### The shear modulus, minimum optical phonon frequency, mean nearest-neighbour distance and bulk modulus of crystals that contain germanium

We report the calculated shear modulus, minimum optical phonon frequency, mean nearest-neighbour distance and bulk modulus of 11 crystals that contain germanium. All values come from PET-MAD-S 1.6 runs in UPET 0.3.1.

```
crystal            shear modulus (GPa)  min. optical phonon at Γ (cm⁻¹)  mean nearest-neighbour distance (Å)  bulk modulus (GPa)
Ge2Pb (P-6m2)                       22                               21                                2.570                49.1
Ge11Sn (P3m1)                       34                               33                                2.481                56.8
Ge5Sn7 (Cm)                         26                               35                                2.633                48.4
La2Au2GePb (P3m1)                   25                               41                                2.899                67.0
SiGe9 (R3m)                         38                               44                                2.441                64.1
BaGaGeF (P4/nmm)                    19                               54                                2.635                44.5
Y2AlGe2Sn (C2/m)                    41                               59                                2.842                73.2
Si3GeSn2 (Imm2)                     36                               65                                2.501                64.2
V3GeTe5Se (Fmm2)                    51                               68                                2.714                84.5
Si14GeC (P-42m)                     63                              118                                2.227                95.7
W2Si3Ge (Amm2)                     164                              154                                2.604               193.7
```

A higher shear modulus mostly goes with a higher bulk modulus. The trend does not hold for Ge11Sn and La2Au2GePb. Although the shear modulus of Ge11Sn is higher (34 GPa versus 25 GPa), its bulk modulus, 56.8 GPa, is lower than that of La2Au2GePb, 67.0 GPa. The mean bulk modulus is 104.4 GPa among the 4 crystals that contain silicon and 60.5 GPa among the others.